Calculations with UPET 0.3.1 at the PET-OMAD-S level yielded the volume per atom and formation energy reported below for 9 crystals of space group Fd-3m.

| crystal | volume per atom (Å³) | formation energy (eV/atom) |
|---|---|---|
| Ta2C | 13.75 | −0.554 |
| Nb2C | 13.96 | −0.488 |
| LiCd | 17.97 | −0.277 |
| TaWC2 | 10.59 | −0.251 |
| GeSnTe2 | 28.23 | −0.193 |
| Ti2Si | 16.77 | −0.096 |
| Ti2Ge | 17.48 | −0.048 |
| AuPt | 15.89 | 0.039 |
| Sn3N4 | 13.19 | 0.044 |

In this set of crystals, knowing the formation energy gives little indication of the volume per atom. Among the crystals in the table, GeSnTe2 has the largest volume per atom (28.23 Å³), whereas TaWC2 has the smallest (10.59 Å³). A mean volume per atom of 12.77 Å³ is found for the 3 crystals that contain carbon, against 18.25 Å³ for the remaining crystals.